# Computed work function and density of states near the Fermi level, films that contain germanium

Below are work function and density of states near the Fermi level for 10 films that contain germanium. All values come from PBEsol calculations run in VASP. Before these calculations, the structures were relaxed with PBE.

```
crystal        crystal structure             film  work function (eV)  DOS within 0.2 eV of the Fermi level (states/eV per atom)
YGe(100)                    Cmcm            8.6 Å                 3.8                                                       0.91
NiIrGe2(100)              Pmn2_1            7.3 Å                 4.7                                                       0.60
GeSn(0001)                  R-3m  7.2 Å, H-capped                 4.6                                                       0.03
Pd2SiGe(100)                Pmma            9.8 Å                 4.8                                                       0.24
NiPtGe2(110)              Pmc2_1           12.4 Å                 4.7                                                       0.34
Cu2GeSe3(010)               Imm2            5.9 Å                 5.0                                                       0.26
MoGe2(110)                I4/mmm            4.7 Å                 4.5                                                       1.04
Si2GeC(11-20)                R3m            6.8 Å                 4.5                                                       0.30
MoGe(001)                  P2_13           10.0 Å                 4.3                                                       0.70
Mn2SiGe(001)                P2_1           13.8 Å                 4.3                                                       0.76
```

For most crystals, the higher the density of states near the Fermi level, the smaller the work function. The trend does not always hold. NiIrGe2(100) has a higher density of states near the Fermi level than Si2GeC(11-20) (0.60 states/eV per atom against 0.30 states/eV per atom), yet its work function is larger: 4.7 eV compared with 4.5 eV. No crystal in the table exceeds the work function of Cu2GeSe3(010), 5.0 eV, and none falls below that of YGe(100), 3.8 eV.